# Computed outward shift of the neighbours, maximum shift of a host atom, defect formation energy and maximum gap near the Fermi level of selected point defects in crystals that contain gallium

For this report I calculated the outward shift of the neighbours, maximum shift of a host atom, defect formation energy and maximum gap near the Fermi level of 12 point defects in crystals that contain gallium, using PBE in VASP, and the results are gathered in the table below.

```
crystal      crystal structure                                                     defect  mean outward shift of neighbours (Å)  max. shift of a host atom (Å)  defect formation energy (eV)  max. gap near the Fermi level (eV)
Ga4AsP3                  P-43m                               As vacancy, cell of 31 atoms                                  -0.2                          0.224                           3.3                                0.84
Al3Ga2In3N8               P3m1          Al-on-In antisite (site 1 of 3), cell of 48 atoms                                  -0.2                          0.251                          -3.5                                0.46
AlGa5N6                     Cm          Al-on-Ga antisite (site 1 of 5), cell of 24 atoms                                  -0.1                          0.054                          -1.9                                2.20
Ga2InN3                   P3m1                  N vacancy (site 3 of 6), cell of 35 atoms                                   0.0                          0.305                           2.5                                0.68
LiMg6GaO8               P4/mmm                 O vacancy (next to 6 Mg), cell of 31 atoms                                   0.0                          0.018                           6.7                                0.86
GaInN2                    P3m1                  N vacancy (site 1 of 6), cell of 35 atoms                                   0.0                          0.321                           2.2                                0.58
GaInAsP                    R3m                         P-on-Ga antisite, cell of 28 atoms                                   0.0                          0.131                           2.2                                0.25
ScGa3O6                  P-3m1                 O vacancy (next to 4 Ga), cell of 29 atoms                                   0.0                          0.650                           4.3                                1.41
AlGaIn2N4                   Pm  N vacancy (next to 1 Al, 2 Ga and 1 In), cell of 31 atoms                                   0.0                          0.325                           2.8                                1.56
Al4GaN5                   C2/m                 Al vacancy (site 2 of 2), cell of 29 atoms                                   0.1                          0.143                           6.9                                3.50
Al2Ga3InN6                P3m1          In-on-Ga antisite (site 2 of 3), cell of 36 atoms                                   0.2                          0.159                           1.4                                0.92
Al2GaInN4                  I-4                               In vacancy, cell of 31 atoms                                   0.3                          0.282                           5.2                                0.79
```

For these crystals, the maximum gap near the Fermi level and the maximum shift of a host atom seem to vary independently of each other. Looking at the maximum shift of a host atom, the two ends of the range are the O vacancy in ScGa3O6 at 0.650 Å and the O vacancy in LiMg6GaO8 at 0.018 Å. In these results the defects are neutral, and the energies correspond to atoms being exchanged with the pure elements.